The surface energy and mean nearest-neighbour distance given here for 15 films with (010) faces were obtained by calculation, with SevenNet-0 as the method and SevenNet as the code.

| crystal | crystal structure | film | surface energy (J/m²) | mean nearest-neighbour distance (Å) |
|---|---|---|---|---|
| SnSiO4(010) | P2_12_12 | 4.9 Å | 0.5 | 1.74 |
| Ba2LaTaO6(010) | C2/m | 12.3 Å | 0.9 | 2.18 |
| CoCuSi2(010) | Pmc2_1 | 17.3 Å | 1.4 | 2.32 |
| ZnCdSe2(010) | Cm | 6.2 Å | 0.3 | 2.49 |
| CoNiSiGe(010) | P2_1/m | 9.7 Å | 1.4 | 2.28 |
| NiPdSi2(010) | Pmn2_1 | 16.0 Å | 1.1 | 2.38 |
| AlGaIn3P5(010) | Imm2 | 8.1 Å | 0.6 | 2.44 |
| Ni2SiGe(010) | P2_1/m | 5.1 Å | 1.3 | 2.29 |
| TaWSi4(010) | Cmmm | 8.0 Å | 1.2 | 2.59 |
| TiO2(010) | Pbca | 13.9 Å | 0.8 | 1.88 |
| HfSiO4(010) | Cmmm | 6.5 Å | 0.9 | 1.83 |
| Ge2N2O(010) | Cc | 8.1 Å | 1.3 | 1.81 |
| YSc2N3(010) | Immm | 4.6 Å | 1.0 | 2.19 |
| BaMnCoGe2(010) | Fdd2 | 5.3 Å | 0.8 | 2.56 |
| Al2Ga2AsN3(010) | Cm | 5.1 Å | 0.5 | 1.95 |

Within this set of crystals, the mean nearest-neighbour distance does not depend on the surface energy in any evident manner. Of the crystals in the table, TaWSi4(010) has the largest mean nearest-neighbour distance, at 2.59 Å, and SnSiO4(010) the smallest mean nearest-neighbour distance, at 1.74 Å.